Using Quantum ESPRESSO with PBEsol, the substitution energy and maximum gap near the Fermi level of 11 point defects in crystals that contain gallium were calculated, and they are listed in the following table.

| crystal | crystal structure | defect | substitution energy (eV) | max. gap near the Fermi level (eV) |
|---|---|---|---|---|
| Sc2GaInO6 | R3 | Al-doped, cell of 40 atoms | -2.8 | 3.4 |
| ZnGa2O4 | spinel | Al-doped, cell of 28 atoms | -1.4 | 2.3 |
| GaInO3 | R32 | Si-doped, cell of 40 atoms | -0.9 | 1.5 |
| GaIn3P4 | Amm2 | As-doped, +2.25% biaxial strain in the (001) plane, cell of 32 atoms | 0.0 | 0.4 |
| GaAlP2 | R3m | Se-doped, +4.5% biaxial strain in the (0001) plane, cell of 28 atoms | 0.3 | 0.8 |
| Ga6As5P | P3m1 | Zn-doped, cell of 36 atoms | 0.6 | 0.6 |
| Al2Ga2As3P | Pm | Si-doped, cell of 32 atoms | 1.3 | 0.8 |
| Al2Ga2SbAs3 | C2 | Si-doped, cell of 32 atoms | 1.5 | 0.6 |
| Al2Ga3As2P3 | Cm | Sn-doped, cell of 30 atoms | 1.9 | 1.3 |
| InGaZnO4 | R3m | Sn-doped, cell of 28 atoms | 1.9 | 0.8 |
| Al3GaO6 | R3 | Cl-doped, cell of 40 atoms | 7.3 | 3.8 |

In this table, the maximum gap near the Fermi level and the substitution energy show no clear relation. Among these crystals, the substitution energy is highest for Cl-doped Al3GaO6 (7.3 eV) and lowest for Al-doped Sc2GaInO6 (-2.8 eV). The defects are neutral, and their energies are given for atoms exchanged with the pure elements.